Results for crystals of space group P4/nmm that contain thallium: density and volume per atom

Below are 9 crystals of space group P4/nmm that contain thallium with their density and volume per atom, as calculated in VASP with PBE. Unlike the other columns, the mean atomic mass needs no calculation beyond the formula.

\begin{tabular}{lrrr}
\hline
crystal & mean atomic mass (u) & density (g/cm³) & volume per atom (Å³) \\
\hline
TlGe & 138.50 & 8.1 & 28.3 \\
TiTl & 126.12 & 9.3 & 22.4 \\
RbTlSe & 122.94 & 5.5 & 37.2 \\
TlAs2 & 118.07 & 6.9 & 28.2 \\
TlH2 & 68.80 & 8.3 & 13.7 \\
BeTlMo & 103.11 & 10.3 & 16.6 \\
ZnTl2 & 158.05 & 9.5 & 27.6 \\
CsTlAs & 137.40 & 5.8 & 39.1 \\
CaTl2 & 149.61 & 8.0 & 31.2 \\
\hline
\end{tabular}

The largest volume per atom in the table belongs to CsTlAs (39.1 Å³), the smallest volume per atom to TlH2 (13.7 Å³). There is a rough trend that the volume per atom is smaller where the density is higher.

ZnTl2 and TlH2 do not follow this. The density of ZnTl2 is higher (9.5 g/cm³ versus 8.3 g/cm³), but its volume per atom of 27.6 Å³ is larger than the 13.7 Å³ of TlH2. ZnTl2 has the larger volume per atom, yet it is still the denser crystal. That comes down to atomic mass: on average its atoms weigh 158.05 u, while those of TlH2 weigh 68.80 u.